Crystals of two elements: minimum direct gap, mean nearest-neighbour distance and density

This table brings together 19 crystals of two elements and reports their minimum direct gap, mean nearest-neighbour distance and density, which we compute with PBE in ABINIT. The formula alone determines the mean atomic mass, so this column is not a calculated result.

| crystal | structure | minimum direct gap (eV) | mean nearest-neighbour distance (Å) | density (g/cm³) | mean atomic mass (u) |
|---|---|---|---|---|---|
| K2S | antifluorite | 2.5 | 3.2365 | 1.75 | 36.8 |
| TlI | rock salt | 2.2 | 3.5611 | 6.09 | 165.6 |
| Li3As | Fm-3m | 2.3 | 2.6572 | 2.75 | 23.9 |
| RbF | CsCl type | 5.9 | 2.9915 | 4.21 | 52.2 |
| SiC | Imm2 | 1.1 | 1.7506 | 2.92 | 20.0 |
| BeTe | wurtzite | 2.7 | 2.4500 | 4.99 | 68.3 |
| NaH | rock salt | 4.6 | 2.4279 | 1.39 | 12.0 |
| TiO2 | P3_121 | 3.5 | 1.8180 | 2.21 | 26.6 |
| CsI | rock salt | 3.9 | 3.9264 | 3.56 | 129.9 |
| SiO2 | C2/c | 5.6 | 1.6187 | 2.13 | 20.0 |
| BaI2 | P-62m | 3.1 | 3.5784 | 5.03 | 130.4 |
| MgTe | rock salt | 2.1 | 2.9888 | 4.72 | 76.0 |
| SrC2 | C2/c | 2.6 | 1.7608 | 3.17 | 37.2 |
| Ta2O5 | Pbam | 3.1 | 1.8652 | 5.86 | 63.1 |
| CO2 | P6_222 | 6.2 | 1.3951 | 2.96 | 14.7 |
| MgS | rock salt | 3.6 | 2.6160 | 2.61 | 28.2 |
| AlH3 | Pnnm | 3.3 | 1.7179 | 1.27 | 7.5 |
| SiGe | R-3m | 0.8 | 2.3929 | 3.81 | 50.4 |
| Si3C5 | P-43m | 1.4 | 1.7451 | 3.23 | 18.0 |

The mean nearest-neighbour distance ranges from 1.3951 Å for CO2 to 3.9264 Å for CsI. The table shows a tendency for the mean nearest-neighbour distance to increase along with the mean atomic mass. Compare BeTe with K2S: the mean atomic mass of BeTe, 68.3 u, exceeds that of K2S, 36.8 u, yet the mean nearest-neighbour distance of BeTe, 2.4500 Å, is smaller than the 3.2365 Å of K2S. The comparison of Ta2O5 with Li3As gives a further counterexample. Here Ta2O5 has the higher mean atomic mass (63.1 u against 23.9 u), and its mean nearest-neighbour distance nonetheless is smaller (1.8652 Å against 2.6572 Å). For K2S the mean atomic mass is 36.8 u and for SrC2 it is 37.2 u, almost the same, but the mean nearest-neighbour distance reaches 3.2365 Å and 1.7608 Å respectively.